# Mean nearest-neighbour distance and linear thermal expansion coefficient at 300 K of crystals that contain indium

For 6 crystals that contain indium, the mean nearest-neighbour distance and linear thermal expansion coefficient at 300 K given here were calculated with PBEsol, using VASP 6.6.1.

```
crystal     structure  mean nearest-neighbour distance (Å)  linear thermal expansion at 300 K (×10⁻⁶/K)
YIn         CsCl type                                 3.21                                           15
InTe        rock salt                                 3.08                                           20
InAg           P6/mmm                                 2.86                                           17
In2Pt    antifluorite                                 2.76                                           11
In2AsP           P3m1                                 2.57                                            5
InBP2             R3m                                 2.12                                            5
```

Of all entries, the mean nearest-neighbour distance is largest for YIn and smallest for InBP2, the values being 3.21 Å and 2.12 Å respectively. Crystals with a larger mean nearest-neighbour distance tend, on the whole, to have a larger linear thermal expansion coefficient at 300 K as well. The tendency does not hold for YIn and InTe. With a mean nearest-neighbour distance of 3.21 Å, YIn exceeds InTe (3.08 Å) in this respect, but its linear thermal expansion coefficient at 300 K of 15 ×10⁻⁶/K is smaller than that of InTe, which is 20 ×10⁻⁶/K.